**Results for crystals that contain vanadium: degree of spin polarisation near the Fermi level, density of states near the Fermi level and maximum atomic spin moment**

For 7 crystals that contain vanadium, the degree of spin polarisation near the Fermi level, density of states near the Fermi level and maximum atomic spin moment were computed at the LDA level in GPAW and are listed here. Before these calculations, all structures had already been relaxed with rev-vdW-DF2. The mean atomic mass needed no calculation beyond the formula.

| crystal | degree of spin polarisation (%) | DOS within 0.2 eV of the Fermi level (states/eV per atom) | mean atomic mass (u) | max. spin moment of an atom (μB) |
|---|---|---|---|---|
| HfVSnSe6 (P3m1) | 63.8 | 0.36 | 91.3 | 1.21 |
| V2Si3Sn2C3 (P3m1) | 16.6 | 0.79 | 46.0 | 1.44 |
| VSn2S6 (P-3m1) | 84.2 | 0.32 | 53.4 | 1.07 |
| NbVSe4 (P-6m2) | 15.5 | 0.82 | 76.6 | 0.57 |
| VMoTe2Se2 (P3m1) | 19.0 | 0.43 | 93.3 | 0.56 |
| VPtS4 (P-3m1) | 48.9 | 0.39 | 62.4 | 1.00 |
| VWTe2Se2 (P3m1) | 19.5 | 0.37 | 108.0 | 0.60 |

The density of states near the Fermi level ranged from 0.32 states/eV per atom for VSn2S6 to 0.82 states/eV per atom for NbVSe4. The density of states near the Fermi level and the degree of spin polarisation near the Fermi level mostly moved in opposite directions: where the density of states near the Fermi level was higher, the degree of spin polarisation near the Fermi level was usually lower. An exception to this was found in VPtS4 compared with VWTe2Se2: 0.39 states/eV per atom against 0.37 states/eV per atom for the density of states near the Fermi level, which is higher for VPtS4, but 48.9 % against 19.5 % for the degree of spin polarisation near the Fermi level, which is higher for VPtS4.